The table lists the lattice parameter c, Young's modulus and volume per atom of 14 crystals with the hcp structure, as calculated with r2SCAN in VASP 6.6.1.

| crystal | c (Å) | Young's modulus (GPa) | volume per atom (Å³) |
|---|---|---|---|
| Fe | 3.85 | 493 | 9.879 |
| Co | 4.02 | 213 | 10.577 |
| Ni | 4.08 | 231 | 10.538 |
| Cu | 4.13 | 152 | 11.498 |
| Os | 4.32 | 687 | 14.045 |
| Rh | 4.35 | 293 | 13.811 |
| Ir | 4.44 | 410 | 14.353 |
| Re | 4.46 | 469 | 14.703 |
| Al | 4.63 | 82 | 15.948 |
| Ag | 4.74 | 85 | 17.374 |
| Au | 4.88 | 67 | 17.595 |
| Hf | 5.03 | 162 | 22.235 |
| Zr | 5.16 | 108 | 23.503 |
| Sc | 5.19 | 71 | 24.962 |

Where the lattice parameter c is larger, the volume per atom is usually larger too. Not all crystals follow this pattern. For Ni, the lattice parameter c is 4.08 Å and thus larger than the 4.02 Å of Co, while the volume per atom of Ni (10.538 Å³) is smaller than that of Co (10.577 Å³). The volume per atom is largest for Sc and smallest for Fe, with values of 24.962 Å³ and 9.879 Å³ respectively.